# Computed change in volume per atom and distance to the site's neighbours for a set of point defects in crystals that contain cadmium

Using VASP 6.6.1 at the PBE level, we calculated the change in volume per atom and distance to the site's neighbours of 12 point defects in crystals that contain cadmium. The results are tabulated below.

```
crystal     crystal structure                                              defect  change in volume (%)  mean distance to neighbours (Å)
Ga2CdO4                spinel                          Si-doped, cell of 28 atoms                 -0.65                             1.85
MgZn2Cd3S6               P3m1                          Li-doped, cell of 36 atoms                 -1.56                             2.41
MgCd2Se3                 P3m1                           P-doped, cell of 24 atoms                 -1.15                             2.54
Zn2CdTe3                 P3m1                                            16.7% As                 -4.32                             2.59
MgCdTe2                 P-4m2                          Se-doped, cell of 32 atoms                 -1.37                             2.68
CdS                  wurtzite    25% As, −0.8% biaxial strain in the (0001) plane                  3.61                             2.69
HgCdTe2                  P3m1                                              25% Al                 -0.32                             2.70
Li2CdPd               Heusler                                              25% In                 -0.22                             2.75
Mn3CdSe4                 P3m1  6.25% Bi, +2.4% biaxial strain in the (0001) plane                  0.98                             2.81
Sc3Ta3Cd2               P-4m2                          Nb-doped, cell of 32 atoms                 -0.01                             3.01
MgCd                     Pmma                          Al-doped, cell of 32 atoms                 -0.61                             3.09
HfCdAu2Sn2                R3m                          Sb-doped, cell of 24 atoms                  0.79                             3.16
```

The change in volume per atom ranges from -4.32 % for Zn2CdTe3 with 16.7% As to 3.61 % for CdS with 25% As. There is a broad tendency for a larger change in volume per atom to go with a larger distance to the site's neighbours. Compare CdS with 25% As with Al-doped MgCd: the former has the larger change in volume per atom, at 3.61 % against -0.61 %, but its distance to the site's neighbours of 2.69 Å is smaller than the 3.09 Å of Al-doped MgCd. The 3 crystals that contain tellurium have a mean change in volume per atom of -2.00 %, compared with 0.13 % for the rest.